The table below gives the lattice parameter a and density for 15 crystals with the zinc-blende structure. All values were obtained from PBE calculations carried out in VASP 6.6.1.

```json
[
  {"crystal": "KBr", "a (Å)": 7.45, "density (g/cm³)": 1.91},
  {"crystal": "CaSe", "a (Å)": 6.60, "density (g/cm³)": 2.75},
  {"crystal": "KC", "a (Å)": 6.54, "density (g/cm³)": 1.21},
  {"crystal": "BeTe", "a (Å)": 5.67, "density (g/cm³)": 4.98},
  {"crystal": "AgS", "a (Å)": 5.70, "density (g/cm³)": 5.02},
  {"crystal": "BaBr", "a (Å)": 7.60, "density (g/cm³)": 3.29},
  {"crystal": "RhC", "a (Å)": 4.58, "density (g/cm³)": 7.94},
  {"crystal": "MgS", "a (Å)": 5.69, "density (g/cm³)": 2.03},
  {"crystal": "GeS", "a (Å)": 6.09, "density (g/cm³)": 3.08},
  {"crystal": "GaMo", "a (Å)": 5.72, "density (g/cm³)": 5.88},
  {"crystal": "CuP", "a (Å)": 5.21, "density (g/cm³)": 4.45},
  {"crystal": "BBi", "a (Å)": 5.52, "density (g/cm³)": 8.68},
  {"crystal": "TiTa", "a (Å)": 5.87, "density (g/cm³)": 7.50},
  {"crystal": "RbZn", "a (Å)": 8.27, "density (g/cm³)": 1.77},
  {"crystal": "MgI", "a (Å)": 7.26, "density (g/cm³)": 2.63}
]
```

A higher density is, for most of the crystals, accompanied by a smaller lattice parameter a. Comparing BaBr and KC shows a deviation from this behaviour, since BaBr combines a higher density (3.29 g/cm³ against 1.21 g/cm³) with a lattice parameter a that is larger (7.60 Å against 6.54 Å). A further exception concerns TiTa and CuP: TiTa has the higher density (7.50 g/cm³ against 4.45 g/cm³), yet its lattice parameter a of 5.87 Å is larger than the 5.21 Å found for CuP. Among the crystals considered, RbZn has the largest lattice parameter a (8.27 Å), whereas RhC has the smallest lattice parameter a (4.58 Å). With PBE, volumes typically come out slightly larger than measured, so that densities are slightly underestimated.